**Computed work function and net spin moment per atom for films with (110) faces**

All values of work function and net spin moment per atom in the table refer to 12 films with (110) faces and were computed with GPAW 26.7.0 at the LDA level. The crystal structures used in these calculations had previously been relaxed at the PBE level.

```
crystal         crystal structure                     film  work function (eV)  net moment per atom (μB)
FeCo2Pt(110)                    –   8 Å, Pt at the surface                5.67                      1.63
FeRu(110)                       –   8 Å, Ru at the surface                5.55                      1.29
Ta5Fe4Ni6(110)                  –  11 Å, Fe at the surface                5.21                      0.43
AlFeCo2(110)                    –   8 Å, Al at the surface                4.89                      1.23
FeCo2Si(110)              Heusler                    6.0 Å                4.76                      1.17
AlFe(110)               CsCl type                   10.2 Å                4.74                      0.60
TiFeCo2(110)                    –   8 Å, Ti at the surface                4.57                      1.08
FeCu3(110)                 P4/mmm                    7.2 Å                4.49                      0.68
HfGa2Co3(110)                   –  12 Å, Hf at the surface                4.38                      0.00
Fe3CoB2(110)                 Fmm2                    5.4 Å                4.38                      1.16
FeCo(110)               CsCl type                    4.0 Å                3.97                      2.27
Co(110)                       fcc                    5.0 Å                3.78                      1.75
```

The net spin moment per atom does not follow the work function in any evident way across this set. Among the crystals in the table, FeCo(110) has the largest net spin moment per atom (2.27 μB), whereas HfGa2Co3(110) has the smallest (0.00 μB). For the 8 crystals that contain cobalt, the mean net spin moment per atom amounts to 1.29 μB, whereas the other crystals have a mean of 0.75 μB.